Crystals of space group P3m1: calculated formation energy and mean nearest-neighbour distance

For 19 crystals of space group P3m1, the formation energy and mean nearest-neighbour distance were calculated with r2SCAN using GPAW and are given below. The column with the mean atomic mass follows from the formula alone.

| crystal | formation energy (eV/atom) | mean nearest-neighbour distance (Å) | mean atomic mass (u) |
|---|---|---|---|
| AlBP2 | -0.3067 | 2.103 | 24.9 |
| ZrSi2C3 | -0.1315 | 1.937 | 30.6 |
| GaAlN2 | -1.1027 | 1.911 | 31.2 |
| Si11Sn | 0.0740 | 2.382 | 35.6 |
| ZrV5CN5 | -1.0608 | 2.070 | 35.7 |
| ScGa5N6 | -0.7918 | 1.979 | 39.8 |
| Ge2SnC3 | 0.6327 | 1.898 | 50.0 |
| Co5Ni2Si2Ge2 | -0.1690 | 2.323 | 55.8 |
| TaSi3Ge3C | 0.1901 | 2.225 | 61.9 |
| Al3NiPt | -0.8394 | 2.474 | 66.9 |
| TaWMo2C4 | -0.2375 | 2.195 | 75.6 |
| Ru2SiGe | -0.4092 | 2.540 | 75.7 |
| Si7Sn9 | 0.1921 | 2.581 | 79.1 |
| Ag2BrCl | -0.5431 | 2.630 | 82.8 |
| Zn2Hg2SeS3 | -0.5626 | 2.419 | 88.4 |
| CuAg2Sn | 0.2225 | 2.740 | 99.5 |
| AlW | 0.1435 | 2.767 | 105.4 |
| Ge3Sn2Pb3 | 0.2178 | 2.721 | 134.6 |
| Au3PdSn | -0.1035 | 2.745 | 163.2 |

Crystals with a larger mean nearest-neighbour distance mostly have a higher mean atomic mass as well. AlBP2 and Ge2SnC3 run against this tendency. The mean nearest-neighbour distance is 2.103 Å for AlBP2 and 1.898 Å for Ge2SnC3, but the mean atomic mass of AlBP2, 24.9 u, is lower than that of Ge2SnC3, 50.0 u.

A similar mean nearest-neighbour distance does not imply a similar mean atomic mass: CuAg2Sn and Au3PdSn have 2.740 Å and 2.745 Å in the first, but 99.5 u and 163.2 u in the second. The mean nearest-neighbour distance ranges from 1.898 Å for Ge2SnC3 to 2.767 Å for AlW.

Whether every crystal listed here can be synthesized is not established by these calculations. Some are known only as hypothetical structures.